Here we have 11 point defects in crystals that contain arsenic, and for each one the change in volume per atom and distance to the site's neighbours were calculated with PBEsol, using GPAW.

| crystal | crystal structure | defect | change in volume (%) | mean distance to neighbours (Å) |
|---|---|---|---|---|
| Ga3Sb2As | Imm2 | In-doped, cell of 30 atoms | 1.26 | 2.712 |
| AlInAs2 | P-4m2 | 25% Sn | 1.27 | 2.673 |
| Ga5Sb2As3 | R3m | Sn-doped, cell of 30 atoms | 1.25 | 2.598 |
| Ga3SbAs2 | P3m1 | Sn-doped, cell of 36 atoms | −0.15 | 2.576 |
| Al2Ga3As5 | R3m | Cd-doped, cell of 30 atoms | 1.02 | 2.575 |
| GaInAs2 | Cm | 16.7% S | 0.43 | 2.537 |
| Al2AsP | R3m | Ge-doped, +4.5% biaxial strain in the (0001) plane, cell of 28 atoms | −0.39 | 2.533 |
| Ga3In2As5 | Cm | 16.7% Ge | −0.35 | 2.507 |
| GaAs | zinc blende | 6.25% Ge | 1.07 | 2.502 |
| FeAs2 | Pnnm | Ge-doped, cell of 24 atoms | 0.27 | 2.426 |
| Al2BAs3 | P3m1 | P-doped, cell of 24 atoms | −1.07 | 1.971 |

There is a tendency here: where the change in volume per atom is larger, the distance to the site's neighbours is usually larger too. An exception is GaAs with 6.25% Ge: its change in volume per atom is larger than that of Sn-doped Ga3SbAs2 (1.07 % against −0.15 %), yet its distance to the site's neighbours is smaller (2.502 Å against 2.576 Å). Of all the crystals here, the change in volume per atom is largest for AlInAs2 with 25% Sn (1.27 %) and smallest for P-doped Al2BAs3 (−1.07 %).